Calculated volume per atom, effective electron mass and band gap for crystals that contain oxygen

This table collects calculated volume per atom, effective electron mass and band gap for 7 crystals that contain oxygen, obtained with WC in GPAW.

| crystal | structure | volume per atom (Å³) | electron mass (mₑ) | band gap (eV) |
|---|---|---|---|---|
| CaTiO3 | cubic perovskite | 11.4 | 0.54 | 1.890 |
| ScInO3 | P3m1 | 11.6 | 0.35 | 2.203 |
| YScO3 | P3m1 | 12.0 | 0.96 | 3.641 |
| ScGaO3 | R-3c | 10.5 | 1.38 | 3.775 |
| Cu2O | Pn-3m | 12.8 | 0.94 | 0.543 |
| CaSnO3 | cubic perovskite | 12.9 | 0.22 | 1.775 |
| Rb3BrO | Pm-3m | 32.5 | 0.30 | 0.459 |

As a tendency, the band gap decreases as the volume per atom increases, so crystals with a larger volume per atom mostly show a smaller band gap. YScO3 and CaTiO3 break the pattern. The volume per atom is 12.0 Å³ for YScO3 and 11.4 Å³ for CaTiO3, yet the band gap of YScO3, 3.641 eV, is larger than the 1.890 eV of CaTiO3. The largest volume per atom belongs to Rb3BrO, at 32.5 Å³, while ScGaO3 has the smallest, at 10.5 Å³.

The band gaps here come from WC, which usually gives smaller values than measurements.